# Computed band gaps for a set of crystals that contain germanium

The following table contains calculated values of band gaps for 12 crystals that contain germanium. The calculations were carried out in the unnamed code with HSE06. The crystal structures used here had been relaxed beforehand with a different method, rVV10. Unlike the other values, the mean atomic mass is not a calculated result. It is taken from the formula. Calculations like these are not able to show that every one of these crystals can be made. A number of them exist only on paper.

```
crystal      structure  band gap (eV)  mean atomic mass (u)
HfTiGe2Te8          Cm           0.68                 116.0
GePbSe2            R3m           0.68                 109.4
Y2Ge2Te5         P-3m1           1.32                 106.8
AlGe2SbTe5        P3m1           0.30                 103.6
Ga2Ge2Te5        P-3m1           0.00                 102.5
Sc2GeTe4          R-3m           1.27                  96.1
Ge4Te3Se          R-3m           0.28                  94.0
GeSnSe2         Pmn2_1           1.02                  87.3
Sc2GeTe2Se2        R3m           0.00                  82.2
GeSnSeS3          P3m1           0.76                  61.1
ScGe2SbS5         P3m1           1.18                  52.5
CuGeO2          P4/nmm           0.00                  42.0
```

In this table, band gap and mean atomic mass are not related in any clear way.